For 11 point defects in crystals that contain aluminium, the table reports the maximum gap near the Fermi level and substitution energy. All entries come from PBE calculations that we run in Quantum ESPRESSO 7.5.

```
crystal,crystal structure,defect,max. gap near the Fermi level (eV),substitution energy (eV)
Ta3Al3N8,R-3m,"P-doped, cell of 28 atoms",0.30,3.11
Al3SbAs2,Imm2,"Zn-doped, cell of 30 atoms",1.09,0.85
Al3GaIn2N6,P3m1,"Ge-doped, cell of 36 atoms",0.38,3.27
Al2GaInN4,I-4,"Sn-doped, cell of 32 atoms",1.49,4.23
Al3InAs2P2,Pm,"Sn-doped, +2.4% biaxial strain in the (001) plane, cell of 32 atoms",0.77,2.02
LaSc2AlO6,R3,"Cd-doped, cell of 40 atoms",3.92,5.73
AlGa3O6,R3,"Si-doped, cell of 40 atoms",2.74,2.87
GaAlN2,C222,"Ge-doped, −0.5% biaxial strain in the (110) plane, cell of 32 atoms",2.43,4.15
Li2VAlO4,P2/m,"Hg-doped, cell of 32 atoms",0.75,7.48
Al3GaAsP3,Pmm2,"Cd-doped, cell of 32 atoms",1.31,1.55
Y2ScAlN4,R-3m,"Si-doped, cell of 32 atoms",0.49,3.27
```

The table spans substitution energy values between 0.85 eV, for Zn-doped Al3SbAs2, and 7.48 eV, for Hg-doped Li2VAlO4. In this set, the substitution energy does not follow the maximum gap near the Fermi level in any evident way. The 3 crystals that contain arsenic have a mean substitution energy of 1.47 eV, and the remaining ones a mean substitution energy of 4.26 eV. Defect energies refer to neutral defects, with atoms exchanged with the pure elements.